Crystals of two elements: mean nearest-neighbour distance, electronic permittivity and minimum direct gap

Each of the 9 crystals of two elements in the table was calculated with PBE+D3 in Quantum ESPRESSO 7.5, and the table gives the resulting mean nearest-neighbour distance, electronic permittivity and minimum direct gap.

| crystal | structure | mean nearest-neighbour distance (Å) | electronic relative permittivity | minimum direct gap (eV) |
|---|---|---|---|---|
| BN | zinc blende | 1.565 | 4.598 | 8.83 |
| LiCl | wurtzite | 2.349 | 2.498 | 6.10 |
| Al2O3 | R-3c | 1.869 | 3.268 | 5.96 |
| AlN | zinc blende | 1.899 | 4.606 | 4.07 |
| AlN | P6_3/mmc | 1.906 | 4.654 | 3.36 |
| AlP | zinc blende | 2.372 | 8.129 | 3.21 |
| SrSe | rock salt | 3.121 | 5.231 | 2.77 |
| AlP | wurtzite | 2.370 | 8.158 | 2.41 |
| AlSb | zinc blende | 2.680 | 11.846 | 1.39 |

The largest mean nearest-neighbour distance in the table belongs to SrSe (3.121 Å), the smallest to BN (1.565 Å). There is a general tendency for a larger mean nearest-neighbour distance to go with a smaller minimum direct gap. A departure from this pattern is seen for LiCl and AlN (zinc blende). Their mean nearest-neighbour distances are 2.349 Å and 1.899 Å, so LiCl has the larger mean nearest-neighbour distance, but the minimum direct gaps are 6.10 eV and 4.07 eV, so the minimum direct gap of LiCl is larger. With mean nearest-neighbour distances of 2.349 Å and 2.370 Å, LiCl and AlP (wurtzite) are almost alike in this respect, but the minimum direct gap is 6.10 eV for LiCl and 2.41 eV for AlP (wurtzite).